Using GPAW 26.7.0 with PBE, we computed surface energy and electron affinity for 7 films that contain oxygen. The values follow.

```
crystal      crystal structure    film  surface energy (J/m²)  electron affinity (eV)
TiO2(001)             P4_2/mnm   4.4 Å                  1.887                     4.1
SnO2(100)               rutile  12.1 Å                  1.081                     6.6
TaNO(010)               P2_1/c   5.1 Å                  2.904                     2.6
Cs3ClO(010)               Pnma   9.0 Å                  0.129                     1.1
BiSbO4(010)               Cmmm   3.7 Å                  0.685                     5.5
ZrHfO4(010)                 Pc   5.1 Å                  1.488                     3.8
MgO(11-20)            P6_3/mmc   7.0 Å                  1.141                     2.3
```

No clear link between the electron affinity and the surface energy appears here. The largest electron affinity belongs to SnO2(100) (6.6 eV), the smallest to Cs3ClO(010) (1.1 eV).